We calculated the maximum shift of a host atom, outward shift of the neighbours and defect formation energy of 11 point defects in crystals that contain lead with PBEsol, using Quantum ESPRESSO, and collected the results in the table below.

<table>
<tr><th>crystal</th><th>crystal structure</th><th>defect</th><th>max. shift of a host atom (Å)</th><th>mean outward shift of neighbours (Å)</th><th>defect formation energy (eV)</th></tr>
<tr><td>Pb3O4</td><td>P4_2/mbc</td><td>Pb vacancy (3-fold site), cell of 27 atoms</td><td>1.28</td><td>-0.1</td><td>2.1</td></tr>
<tr><td>Au2Pb</td><td>cubic Laves</td><td>Au vacancy, cell of 23 atoms</td><td>0.08</td><td>-0.1</td><td>0.6</td></tr>
<tr><td>CaPb3</td><td>Cu3Au type</td><td>Ca-on-Pb antisite, cell of 32 atoms</td><td>0.16</td><td>0.0</td><td>-0.8</td></tr>
<tr><td>Pb6SeS5</td><td>P2/m</td><td>Se-on-S antisite (site 3 of 3), cell of 24 atoms</td><td>0.05</td><td>0.1</td><td>0.1</td></tr>
<tr><td>Pb5SeS4</td><td>R-3m</td><td>Se-on-S antisite (site 2 of 2), cell of 30 atoms</td><td>0.06</td><td>0.1</td><td>0.1</td></tr>
<tr><td>SnPbTeS</td><td>R3m</td><td>Pb vacancy, cell of 27 atoms</td><td>0.25</td><td>0.1</td><td>1.1</td></tr>
<tr><td>HfTiPb2O6</td><td>P4mm</td><td>O vacancy (next to 1 Hf and 1 Ti), cell of 29 atoms</td><td>0.24</td><td>0.1</td><td>5.0</td></tr>
<tr><td>BaZr2PbO6</td><td>Pmm2</td><td>O vacancy (6-fold site), cell of 29 atoms</td><td>0.49</td><td>0.1</td><td>6.4</td></tr>
<tr><td>ZrTi2Pb3O9</td><td>Cm</td><td>O vacancy (site 5 of 6), cell of 29 atoms</td><td>0.26</td><td>0.1</td><td>5.0</td></tr>
<tr><td>ZrHfPb2O6</td><td>R3m</td><td>Pb vacancy (site 1 of 2), cell of 29 atoms</td><td>0.17</td><td>0.2</td><td>5.0</td></tr>
<tr><td>Si5PbC6</td><td>P3m1</td><td>Si-on-C antisite (site 2 of 6), cell of 36 atoms</td><td>0.29</td><td>0.3</td><td>2.8</td></tr>
</table>

On the whole, the maximum shift of a host atom and the defect formation energy rise together, though not in every case. The Pb vacancy in Pb3O4 and the O vacancy in HfTiPb2O6 are an exception. The Pb vacancy in Pb3O4 has a larger maximum shift of a host atom than the O vacancy in HfTiPb2O6 (1.28 Å and 0.24 Å), but a lower defect formation energy (2.1 eV and 5.0 eV). Another exception is the Pb vacancy in SnPbTeS compared with the Pb vacancy in ZrHfPb2O6. Its maximum shift of a host atom is larger, 0.25 Å against 0.17 Å. Its defect formation energy, at 1.1 eV, is nonetheless lower than that of the Pb vacancy in ZrHfPb2O6, at 5.0 eV. In the table, 5 crystals contain oxygen. Their mean maximum shift of a host atom is 0.49 Å, compared with 0.15 Å for the rest. All defects here are neutral, and their energies assume atoms are exchanged with the pure elements.